Overview of distance to the site's neighbours and change in volume per atom in gold-doped crystals

The table lists the distance to the site's neighbours and change in volume per atom of 11 gold-doped crystals, calculated with MACE-MPA-0 in MACE.

| crystal | crystal structure | defect | mean distance to neighbours (Å) | change in volume (%) |
|---|---|---|---|---|
| CoSi | P2_13 | Au-doped, cell of 32 atoms | 2.630 | 2.71 |
| Al2Cu | I4/mcm | Au-doped, cell of 24 atoms | 2.656 | 2.53 |
| Ba2ZnTeO6 | Fm-3m | Au-doped, cell of 40 atoms | 2.236 | 2.32 |
| FeNi3 | I4/mmm | Au-doped, cell of 32 atoms | 2.596 | 2.16 |
| FeCo | CsCl type | Au-doped, cell of 32 atoms | 2.587 | 2.02 |
| Rb2Pd3Se4 | Fddd | Au-doped, cell of 36 atoms | 2.547 | 1.04 |
| Na2Pt | Cmcm | Au-doped, +1.5% biaxial strain in the (10-10) plane, cell of 24 atoms | 3.189 | 1.01 |
| Cu4Pd | C2/m | Au-doped, cell of 30 atoms | 2.660 | 0.69 |
| HgPt5P | P4/mmm | Au-doped, cell of 28 atoms | 2.918 | 0.66 |
| Ta | bcc | Au-doped, cell of 32 atoms | 2.892 | -0.38 |
| Th3Tl5 | Cmcm | Au-doped, cell of 32 atoms | 3.259 | -0.73 |

The change in volume per atom ranges from -0.73 % for Au-doped Th3Tl5 to 2.71 % for Au-doped CoSi. Ranked by distance to the site's neighbours, the crystals largely fall in the reverse order in change in volume per atom, but the match is not exact. One exception is Au-doped Al2Cu compared with Au-doped Rb2Pd3Se4. Its distance to the site's neighbours of 2.656 Å exceeds the 2.547 Å of Au-doped Rb2Pd3Se4, while its change in volume per atom of 2.53 % is larger than the 1.04 % of Au-doped Rb2Pd3Se4. A close match in distance to the site's neighbours (2.630 Å for Au-doped CoSi, 2.660 Å for Au-doped Cu4Pd) does not carry over to change in volume per atom, which is 2.71 % for Au-doped CoSi and 0.69 % for Au-doped Cu4Pd.